The table covers 9 point defects in crystals that contain aluminium. Its columns give the distance to the site's neighbours and change in volume per atom. Every value comes from a calculation with GFN1-xTB in tblite.

| crystal | crystal structure | defect | mean distance to neighbours (Å) | change in volume (%) |
|---|---|---|---|---|
| Al5InP6 | P3m1 | 16.7% C | 2.227 | −5.47 |
| AlGaAsP | Fmm2 | 12.5% Ni | 2.320 | −1.34 |
| AlGa4As5 | I-4 | Be-doped, cell of 40 atoms | 2.333 | −1.44 |
| Al3Ga2As5 | R3m | Zn-doped, cell of 30 atoms | 2.533 | 0.12 |
| AlGaIn2P4 | P-4m2 | 12.5% Sn | 2.572 | −0.16 |
| Al2Ga3As2P3 | Cm | Sn-doped, cell of 30 atoms | 2.648 | 0.30 |
| AlP | wurtzite | 6.25% Te | 2.660 | 3.38 |
| AlInP2 | P-4m2 | 25% Pb | 2.682 | 2.88 |
| GaAlAs2 | F-43m | 25% Sn | 2.700 | 1.49 |

The change in volume per atom ranges from −5.47 % for Al5InP6 with 16.7% C to 3.38 % for AlP with 6.25% Te. The change in volume per atom tends to follow the distance to the site's neighbours. It is mostly larger where the distance to the site's neighbours is larger. GaAlAs2 with 25% Sn and AlP with 6.25% Te break the tendency. With 2.700 Å, the distance to the site's neighbours of GaAlAs2 with 25% Sn is larger than the 2.660 Å of AlP with 6.25% Te. Its change in volume per atom, 1.49 %, is smaller than the 3.38 % of AlP with 6.25% Te.